Results for crystals that contain tellurium: minimum direct gap, effective hole mass and density

We calculate minimum direct gap, effective hole mass and density for 9 crystals that contain tellurium with r2SCAN+D3(BJ), using VASP 6.6.1, and list them below.

| crystal | minimum direct gap (eV) | hole mass (mₑ) | density (g/cm³) |
|---|---|---|---|
| As2Te3 (C2/m) | 0.647 | 0.15 | 6.1 |
| ScSiTe3 (P-31m) | 1.204 | 0.30 | 5.0 |
| Ga2TeSe (Cm) | 1.414 | 0.44 | 5.2 |
| ZrHf2Te2S4 (C2/m) | 1.062 | 0.32 | 5.9 |
| BiSbTe2Se (P2_1/m) | 0.367 | 0.14 | 6.9 |
| Ga4TeSeS2 (Cm) | 1.413 | 0.42 | 4.7 |
| Ga2In6Te3Se5 (Pm) | 0.575 | 0.22 | 5.4 |
| In6Te2Se3S (Cm) | 0.835 | 0.25 | 5.3 |
| TeBr2 (rutile) | 1.006 | 1.07 | 3.8 |

The highest density belongs to BiSbTe2Se (6.9 g/cm³), the lowest to TeBr2 (3.8 g/cm³). Crystals with a larger effective hole mass tend to have a lower density. Not every pair follows the rule. The effective hole mass of ZrHf2Te2S4 is larger than that of In6Te2Se3S, 0.32 mₑ against 0.25 mₑ, yet its density, 5.9 g/cm³, is higher than that of In6Te2Se3S, 5.3 g/cm³.